**Table of net spin moments per atom for crystals that contain titanium**

The table lists the net spin moments per atom of 10 crystals that contain titanium, as calculated with r2SCAN in VASP 6.6.1. The geometries used here come from a relaxation carried out beforehand with PBEsol. The mean atomic mass is given by the formula of each crystal and does not come from the calculations.

\begin{tabular}{lrrr}
\hline
crystal & structure & net moment per atom (μB) & mean atomic mass (u) \\
\hline
TiCo6SiGe5 & P6mm & 0.28 & 61 \\
Hf2TiNbO8 & P1 & 0.08 & 52 \\
TiMnCo4Si2 & P4/nmm & 0.88 & 49 \\
HfTi2NbO8 & Cmm2 & 0.08 & 41 \\
TiMnSi2 & Pmn2\_1 & 0.47 & 40 \\
HfTiV2O8 & Pm & 0.17 & 38 \\
TiNbO4 & P4/mmm & 0.17 & 34 \\
TiNbO4 & Pnc2 & 0.17 & 34 \\
TiCrN2 & P-3m1 & 0.66 & 32 \\
TiNbV2O8 & Pm & 0.24 & 31 \\
\hline
\end{tabular}

The mean net spin moment per atom is 0.15 μB for the 6 crystals that contain oxygen and 0.57 μB for the others. There is no clear tendency linking the mean atomic mass to the net spin moment per atom here.